### Worked example with aluminium vacancies and their density of states near the Fermi level, outward shift of the neighbours and maximum shift of a host atom

For this exercise we took 9 aluminium vacancies and calculated their density of states near the Fermi level, outward shift of the neighbours and maximum shift of a host atom with PBE, using the unnamed plane-wave code. The results are in the table.

| crystal | crystal structure | defect | DOS within 0.4 eV of the Fermi level (states/eV per atom) | mean outward shift of neighbours (Å) | max. shift of a host atom (Å) |
|---|---|---|---|---|---|
| Al5Mo | R-3c | Al vacancy (next to 10 Al and 2 Mo), cell of 47 atoms | 0.22 | -0.1 | 0.231 |
| AlCu3Ag3Sn | Pm | Al vacancy, cell of 31 atoms | 0.31 | 0.0 | 0.151 |
| AlCu | C2/m | Al vacancy (next to 6 Al and 6 Cu), cell of 29 atoms | 0.24 | -0.1 | 0.143 |
| TiAl6Mo | C2/m | Al vacancy (next to 8 Al, 2 Mo and 2 Ti), cell of 23 atoms | 0.40 | 0.0 | 0.105 |
| Zn2Al5 | C2/m | Al vacancy (next to 10 Al and 2 Zn), cell of 34 atoms | 0.38 | -0.1 | 0.094 |
| Al3Pt2 | P-3m1 | Al vacancy (6-fold site), cell of 44 atoms | 0.23 | 0.0 | 0.069 |
| Al5Ga3Au4 | P-43m | Al vacancy (site 2 of 3), cell of 23 atoms | 0.35 | 0.1 | 0.060 |
| Al2Mo | P4/mmm | Al vacancy, +0.75% biaxial strain in the (001) plane, cell of 47 atoms | 0.52 | 0.0 | 0.032 |
| Zr2Al | I4/mcm | Al vacancy, cell of 23 atoms | 1.10 | 0.0 | 0.031 |

Of all the crystals, the Al vacancy in Zr2Al had the highest density of states near the Fermi level (1.10 states/eV per atom), while the Al vacancy in Al5Mo had the lowest (0.22 states/eV per atom). As a rule, a higher density of states near the Fermi level went along with a smaller maximum shift of a host atom in this table. The rule was a tendency, and it had exceptions. The trend breaks for the Al vacancy in AlCu3Ag3Sn and the Al vacancy in Al3Pt2. Although the density of states near the Fermi level of the Al vacancy in AlCu3Ag3Sn is higher (0.31 states/eV per atom, compared with 0.23 states/eV per atom for the Al vacancy in Al3Pt2), the maximum shift of a host atom of the Al vacancy in AlCu3Ag3Sn is larger (0.151 Å, compared with 0.069 Å). A second case that broke the pattern involved the Al vacancy in TiAl6Mo and the Al vacancy in Al5Ga3Au4. For the Al vacancy in TiAl6Mo we obtained a density of states near the Fermi level of 0.40 states/eV per atom and a maximum shift of a host atom of 0.105 Å, and for the Al vacancy in Al5Ga3Au4 a density of states near the Fermi level of 0.35 states/eV per atom and a maximum shift of a host atom of 0.060 Å. So the Al vacancy in TiAl6Mo had the higher density of states near the Fermi level, but its maximum shift of a host atom was larger.